Worked example: effective hole mass and band gap of crystals that contain yttrium

We start with a table of 7 crystals that contain yttrium. Its columns show the effective hole mass and band gap, each calculated with SIESTA 5.4.2 at the revPBE level. A separate method, PBE, was used to relax the crystal structures before these calculations were run. As a rule, band gaps from revPBE are smaller than measured band gaps.

| crystal | structure | hole mass (mₑ) | band gap (eV) |
|---|---|---|---|
| LuYTa2O8 | C2 | 1.87 | 4.1 |
| YScTa2O8 | C2 | 2.13 | 3.8 |
| LaYAl2O6 | P-3m1 | 1.71 | 3.5 |
| Y2ScBN4 | Cm | 1.76 | 1.7 |
| YSc2In2N5 | R3m | 0.43 | 1.3 |
| YSc4InN6 | C2 | 0.45 | 0.8 |
| YSc4GaN6 | C2 | 0.40 | 0.5 |

As a rule, crystals with a larger band gap also have a larger effective hole mass, though there are exceptions. Compared with YScTa2O8, LuYTa2O8 has the larger band gap (4.1 eV against 3.8 eV), yet its effective hole mass of 1.87 mₑ is smaller than the 2.13 mₑ of YScTa2O8. The band gap ranges from 0.5 eV for YSc4GaN6 up to 4.1 eV for LuYTa2O8.